# Calculated band gaps of crystals that contain caesium

Below are calculated values of the band gaps for 12 crystals that contain caesium. The method is PBE+D3(BJ), and the program is GPAW. The crystal structures had been relaxed with PBEsol before these calculations. The column with the mean atomic mass is not a computed result. It is derived from the formula.

```
crystal            structure  band gap (eV)  mean atomic mass (u)
CsPbI3      cubic perovskite           1.28                   144
CsO2                  I4/mmm           0.00                    55
Cs2InAuI6             P4/mmm           0.00                   134
Cs2InAuBr6            P4/mmm           0.00                   106
CsPbBr3     cubic perovskite           1.49                   116
Cs4Au7Sn2               R-3m           0.00                   165
Cs2HgGeCl6              Amm2           0.00                    75
CsPbBr3                 Amm2           1.69                   116
Cs2LiInCl6            P4/mmm           1.05                    60
CsAgO                 I4/mmm           1.52                    86
CsPbI3                P4/mbm           1.40                   144
Cs2AgSbCl6             Fm-3m           1.20                    71
```

The mean band gap is 0.00 eV for the 3 crystals that contain gold. It is 1.07 eV for the remaining crystals. The band gap does not follow the mean atomic mass in any clear way in this table.

With PBE+D3(BJ), band gaps usually come out smaller than in measurement.